## Calculated minimum optical phonon frequency, maximum zone-centre phonon frequency without LO shift and mean nearest-neighbour distance for crystals that contain palladium

Listed are 9 crystals that contain palladium with their minimum optical phonon frequency, maximum zone-centre phonon frequency without LO shift and mean nearest-neighbour distance, all calculated with PBE as implemented in Quantum ESPRESSO.

\begin{tabular}{lrrr}
\hline
crystal & min. optical phonon at Γ (cm⁻¹) & max. phonon at Γ, no LO shift (cm⁻¹) & mean nearest-neighbour distance (Å) \\
\hline
Rb2PdCl6 (Fm-3m) & 36.12 & 323.98 & 2.63 \\
ScPdSb (half-Heusler) & 165.09 & 205.99 & 2.76 \\
LiPd2Ge (Heusler) & 121.55 & 381.63 & 2.63 \\
Mg4PdO6 (R-3c) & -106.82 & 677.90 & 2.03 \\
FePd3 (Cu3Au type) & 126.40 & 212.29 & 2.75 \\
TiPdGe (P4/nmm) & 69.78 & 316.94 & 2.61 \\
PdPtS2 (P2/m) & 43.26 & 430.62 & 2.33 \\
Pd3Sn (Cu3Au type) & 104.36 & 191.90 & 2.86 \\
CaPdCl6 (R-3) & 84.76 & 304.87 & 2.41 \\
\hline
\end{tabular}

Where the maximum zone-centre phonon frequency without LO shift is higher, the mean nearest-neighbour distance is mostly smaller. Compare LiPd2Ge with CaPdCl6: the maximum zone-centre phonon frequency without LO shift is 381.63 cm⁻¹ against 304.87 cm⁻¹, while the mean nearest-neighbour distance is 2.63 Å against 2.41 Å, so the mean nearest-neighbour distance of LiPd2Ge is larger despite its higher maximum zone-centre phonon frequency without LO shift.

Where the phonon table shows a negative frequency, the frequency is imaginary. This indicates that the crystal is not stable in the listed structure.